## Table of electron affinity, band gap and mean nearest-neighbour distance for films with (001) faces

Below are electron affinity, band gap and mean nearest-neighbour distance for 11 films with (001) faces. They come from calculations with PBEsol, carried out in the unnamed code.

| crystal | crystal structure | film | electron affinity (eV) | band gap (eV) | mean nearest-neighbour distance (Å) |
|---|---|---|---|---|---|
| Ag2CO3(001) | P2_1/m | 9.8 Å | 4.983 | 1.15 | 1.562 |
| Zn2CuAs2O8(001) | P-1 | 6.3 Å | 6.470 | 0.82 | 1.752 |
| Ag2SeO4(001) | Fddd | 6.3 Å | 5.669 | 0.99 | 1.856 |
| TaAlO4(001) | C2/m | 6.1 Å | 2.514 | 4.37 | 1.864 |
| Ti2SO3(001) | – | 9 Å, S at the surface | 5.200 | 1.98 | 1.895 |
| LiNbO3(001) | C2/c | 19.6 Å | 3.475 | 2.78 | 1.900 |
| TiO2(001) | – | 7 Å, O at the surface | 4.689 | 1.57 | 1.924 |
| GdNbO4(001) | I4_1/a | 8.3 Å | 4.091 | 3.04 | 1.932 |
| ZnSnO3(001) | – | 12 Å, O at the surface | 6.135 | 1.64 | 1.945 |
| SnO2(001) | rutile | 4.8 Å | 5.718 | 0.52 | 1.970 |
| Ti3S2O4(001) | – | 7 Å, S at the surface | 5.830 | 1.07 | 2.010 |

Broadly, a larger electron affinity comes with a smaller band gap in this table, although the pattern is not strict. Compare ZnSnO3(001) and Ag2SeO4(001): electron affinity 6.135 eV and 5.669 eV, band gap 1.64 eV and 0.99 eV. Here the crystal with the larger electron affinity has the larger band gap, against the trend. Ti2SO3(001) and TiO2(001) form another exception: Ti2SO3(001) has the larger electron affinity (5.200 eV against 4.689 eV), yet its band gap, 1.98 eV, is larger than the 1.57 eV of TiO2(001). Of all entries, TaAlO4(001) shows the largest band gap (4.37 eV) and SnO2(001) the smallest (0.52 eV).